The table lists the formation energy and density of states near the Fermi level of 13 crystals that contain nitrogen, calculated with PBE in CP2K. Unlike the other columns, the mean atomic mass was not calculated but taken from the formula.

\begin{tabular}{lrrr}
\hline
crystal & mean atomic mass (u) & formation energy (eV/atom) & DOS within 0.2 eV of the Fermi level (states/eV per atom) \\
\hline
NbVN2 (Pmm2) & 42.97 & -1.095 & 0.14 \\
Nb3VCN3 (Pmm2) & 47.96 & -0.899 & 0.55 \\
Zr2HfTi2N5 (I4/mmm) & 52.67 & -1.773 & 0.41 \\
Zr2NbN3 (Immm) & 52.90 & -1.518 & 0.36 \\
TiTaNb2N4 (P4/mmm) & 58.83 & -1.173 & 0.47 \\
TaNb3N4 (Pmmm) & 64.46 & -1.034 & 0.44 \\
WMoN2 (Imm2) & 76.95 & -0.251 & 0.53 \\
Zr2Hf3N5 (Immm) & 78.80 & -1.809 & 0.30 \\
TaBrN (Cmmm) & 91.62 & -0.634 & 0.46 \\
Hf4CN3 (Pmmm) & 96.00 & -1.687 & 0.28 \\
HfTaN2 (P4/nmm) & 96.86 & -1.393 & 0.36 \\
HfW2CN2 (I4/mmm) & 97.70 & -0.364 & 0.46 \\
MnIr3N (Pm-3m) & 129.12 & 0.469 & 0.82 \\
\hline
\end{tabular}

Of all crystals listed, MnIr3N has the highest density of states near the Fermi level (0.82 states/eV per atom), while NbVN2 has the lowest density of states near the Fermi level (0.14 states/eV per atom). In most cases, the crystals with the higher density of states near the Fermi level also have the higher formation energy. A departure from this pattern appears for Zr2HfTi2N5 and NbVN2. The density of states near the Fermi level is higher for Zr2HfTi2N5 (0.41 states/eV per atom) than for NbVN2 (0.14 states/eV per atom), yet the formation energy is lower for Zr2HfTi2N5 (-1.773 eV/atom) than for NbVN2 (-1.095 eV/atom).